The values in the following table are band gap, effective hole mass and mean nearest-neighbour distance for 6 crystals of space group F-43m that contain silicon, all computed with PBEsol in the unnamed code.

| crystal | band gap (eV) | hole mass (mₑ) | mean nearest-neighbour distance (Å) |
|---|---|---|---|
| Mg4SiGeO8 | 3.872 | 2.1 | 1.8181 |
| TiNi4SiO8 | 0.773 | 1.6 | 1.8233 |
| Mg4TiSiO8 | 4.687 | 2.2 | 1.8335 |
| TiZn4SiO8 | 2.523 | 1.2 | 1.8392 |
| SiPb6O8 | 2.114 | 2.1 | 2.0038 |
| ZrMnIrSi | 0.565 | 0.4 | 2.6339 |

There is a tendency for effective hole mass and band gap to go up together, with some exceptions. For TiNi4SiO8 and TiZn4SiO8 the order is different: TiNi4SiO8 has the larger effective hole mass (1.6 mₑ versus 1.2 mₑ), while its band gap (0.773 eV) is smaller than that of TiZn4SiO8 (2.523 eV). The effective hole mass is largest for Mg4TiSiO8, with 2.2 mₑ, and smallest for ZrMnIrSi, with 0.4 mₑ. The band gaps here are from PBEsol, which usually places them below the measured values.